# The density of states near the Fermi level and substitution energy of hafnium-doped crystals as calculated

This table holds calculated density of states near the Fermi level and substitution energy for 11 hafnium-doped crystals. I ran the calculations in VASP at the PBE level.

| crystal | crystal structure | defect | DOS within 0.4 eV of the Fermi level (states/eV per atom) | substitution energy (eV) |
|---|---|---|---|---|
| Ti6TaVC4 | Cm | Hf-doped, cell of 24 atoms | 0.65 | 0.164 |
| NbCrW2P2 | P4mm | Hf-doped, cell of 24 atoms | 0.54 | 0.011 |
| TiSe2 | – | Hf-doped, sheet, cell of 36 atoms | 0.26 | -0.537 |
| ZrMo2 | cubic Laves | Hf-doped, cell of 24 atoms | 0.63 | -0.090 |
| Ti2Si3Ge | C2 | Hf-doped, cell of 36 atoms | 0.36 | 0.251 |
| Ta2NbSi6 | C222 | Hf-doped, cell of 36 atoms | 0.31 | 0.189 |
| ZrCuSiAs | P4/nmm | Hf-doped, cell of 32 atoms | 0.20 | 0.330 |
| Ti3WC4 | R-3m | Hf-doped, cell of 32 atoms | 0.28 | 0.139 |
| TiSi | Cmmm | Hf-doped, cell of 32 atoms | 0.62 | 0.297 |
| LaTe | rock salt | Hf-doped, cell of 32 atoms | 0.76 | 3.278 |
| Zr4Co7Ge6 | Im-3m | Hf-doped, cell of 34 atoms | 0.54 | 0.107 |

The density of states near the Fermi level and the substitution energy do not appear to be related in any clear way here. No crystal here has a density of states near the Fermi level above that of Hf-doped LaTe (0.76 states/eV per atom) or below that of Hf-doped ZrCuSiAs (0.20 states/eV per atom). I consider only neutral defects, with energies given for atoms exchanged with the pure elements.